Net spin moment per atom and density of states near the Fermi level of films with (110) faces

The net spin moment per atom and density of states near the Fermi level given here for 7 films with (110) faces come from AM05 calculations in SIESTA 5.4.2. Before these calculations, each structure was relaxed with PBE.

| crystal | crystal structure | film | net moment per atom (μB) | DOS within 0.2 eV of the Fermi level (states/eV per atom) |
|---|---|---|---|---|
| Fe2NiRu(110) | P4/mmm | 8.4 Å | 1.627 | 1.5 |
| FeNi2(110) | I4/mmm | 5.3 Å | 1.393 | 1.2 |
| MnGa(110) | P4/mmm | 3.8 Å | 1.695 | 1.1 |
| FePd(110) | P4/mmm | 5.7 Å | 1.732 | 1.0 |
| Fe2CoNi(110) | P4/mmm | 6.2 Å | 2.038 | 1.0 |
| Mn3Zn2Al(110) | P4/mmm | 3.9 Å | 1.820 | 0.9 |
| Fe5Ni4Pt(110) | Pmmm | 8.4 Å | 1.712 | 0.9 |

Where the net spin moment per atom is larger, the density of states near the Fermi level is mostly lower. Fe2CoNi(110) is an exception: its net spin moment per atom is larger than that of Fe5Ni4Pt(110) (2.038 μB against 1.712 μB), yet its density of states near the Fermi level is higher (1.0 states/eV per atom against 0.9 states/eV per atom). Of these crystals, Fe2CoNi(110) has the largest net spin moment per atom, at 2.038 μB, and FeNi2(110) the smallest net spin moment per atom, at 1.393 μB.